# Calculated ionisation energy, minimum direct gap and electron affinity of films that contain selenium

The table below collects the ionisation energy, minimum direct gap and electron affinity of 8 films that contain selenium, all of them calculated with LDA in CP2K. The geometries on which these values rest were obtained earlier by relaxation with PBE.

| crystal | crystal structure | film | ionisation energy (eV) | minimum direct gap (eV) | electron affinity (eV) |
|---|---|---|---|---|---|
| Pb2SeS(110) | P4mm | 15.3 Å | 4.816 | 0.7 | 4.15 |
| Cs2Rb2Se3S3(010) | Cm | 8.0 Å | 4.345 | 1.1 | 3.28 |
| MgCdSe2(11-20) | P3m1 | 4.3 Å | 6.352 | 2.5 | 3.81 |
| Cd5Te3Se2(010) | Cm | 9.1 Å | 5.619 | 1.3 | 4.34 |
| In2SeS(100) | Pmn2_1 | 6.1 Å | 5.423 | 0.6 | 4.83 |
| Mg6Te2SeS3(10-10) | P31m | 6.4 Å | 6.113 | 2.4 | 3.67 |
| GaCuSeS(010) | Cc | 11.7 Å | 5.341 | 0.9 | 4.46 |
| Zn4TeSeS2(010) | Cm | 10.1 Å | 5.745 | 1.8 | 3.97 |

The minimum direct gaps range from 0.6 eV for In2SeS(100) up to 2.5 eV for MgCdSe2(11-20). The ionisation energy broadly follows the minimum direct gap, so that crystals whose minimum direct gap is larger tend to have an ionisation energy that is higher too. A departure from this tendency is seen for Cs2Rb2Se3S3(010) and In2SeS(100). Of the two, Cs2Rb2Se3S3(010) has the larger minimum direct gap, 1.1 eV compared with 0.6 eV, whereas its ionisation energy, 4.345 eV, is lower than the 5.423 eV of In2SeS(100). Averaged over the 3 crystals that contain tellurium, the minimum direct gap comes to 1.8 eV, compared with 1.2 eV for the remainder.